# Table of maximum atomic spin moment and density of states near the Fermi level for point defects in crystals that contain nickel

The table below lists maximum atomic spin moment and density of states near the Fermi level for 6 point defects in crystals that contain nickel, calculated with optB88-vdW in VASP 6.6.1. Geometries come from an earlier relaxation with PBEsol.

<table>
<tr><th>crystal</th><th>crystal structure</th><th>defect</th><th>max. spin moment of an atom (μB)</th><th>DOS within 0.4 eV of the Fermi level (states/eV per atom)</th></tr>
<tr><td>Al4CoNi3</td><td>Im-3m</td><td>Sn-doped, cell of 32 atoms</td><td>0.01</td><td>0.556</td></tr>
<tr><td>CoNiPt2</td><td>Cmmm</td><td>Pt vacancy (site 1 of 2), cell of 31 atoms</td><td>1.86</td><td>1.384</td></tr>
<tr><td>Fe7Co4Ni3</td><td>P4/mmm</td><td>14.3% Zn</td><td>2.70</td><td>0.997</td></tr>
<tr><td>Fe3Ni13</td><td>P-6m2</td><td>Au-doped, cell of 48 atoms</td><td>2.77</td><td>1.048</td></tr>
<tr><td>MnFe3Ni12</td><td>P4/mmm</td><td>8.33% Co</td><td>2.96</td><td>0.959</td></tr>
<tr><td>MnNi2Sn</td><td>Heusler</td><td>25% Mg</td><td>3.34</td><td>0.588</td></tr>
</table>

The highest density of states near the Fermi level in the table belongs to the Pt vacancy in CoNiPt2 at 1.384 states/eV per atom, the lowest to Sn-doped Al4CoNi3 at 0.556 states/eV per atom. Knowing maximum atomic spin moment gives no clear indication of density of states near the Fermi level for these crystals.